Calculated values (optB88-vdW, Quantum ESPRESSO) of the band gaps are listed for 10 crystals that contain gallium. Before these calculations, the structures had been relaxed with PBE. No calculation is needed for the mean atomic mass, which follows from the formula.

```
crystal,mean atomic mass (u),band gap (eV)
AlGaO3 (R-3),28.94,3.777
GaAlN2 (Pmc2_1),31.18,2.898
Sc3GaN4 (P4/mmm),32.58,0.352
GaInO3 (R3c),46.51,1.444
YGaN2 (Pmc2_1),46.66,1.192
GaInAsN (R3m),68.37,0.000
GaAs (zinc blende),72.32,0.000
Ga7Sb4P3 (Imm2),76.29,0.000
Ga3SbAs2 (Imm2),80.13,0.000
GaIn4Sb2As3 (R3m),99.73,0.000
```

Of the crystals, 4 contain arsenic. Their mean band gap is 0.000 eV, against 1.611 eV for the others. Crystals with a higher mean atomic mass mostly have a smaller band gap. An exception: the mean atomic mass of GaInO3 is higher than that of Sc3GaN4 (46.51 u against 32.58 u), but its band gap is larger (1.444 eV against 0.352 eV).